This table holds calculated formation energy and effective electron mass for 9 crystals of space group P-3m1. The calculations used PBEsol as implemented in GPAW.

| crystal | formation energy (eV/atom) | electron mass (mₑ) |
|---|---|---|
| Li2CuBr3 | -1.1714 | 0.30 |
| Rb4ZrPtBr12 | -1.4543 | 0.82 |
| Rb4TiPtCl12 | -1.5779 | 1.08 |
| AlIn2Cu3O6 | -1.3792 | 0.55 |
| RbAgBr2 | -1.0660 | 0.28 |
| RbAgCl2 | -1.1429 | 0.35 |
| Na2CuBr3 | -1.1615 | 0.27 |
| RbNaLi2Se4 | -0.7197 | 0.54 |
| RbAgI2 | -0.9274 | 0.23 |

Where the formation energy is higher, the effective electron mass is usually smaller. RbNaLi2Se4 runs against this: its formation energy is higher than that of Na2CuBr3 (-0.7197 eV/atom against -1.1615 eV/atom), yet its effective electron mass is larger (0.54 mₑ against 0.27 mₑ).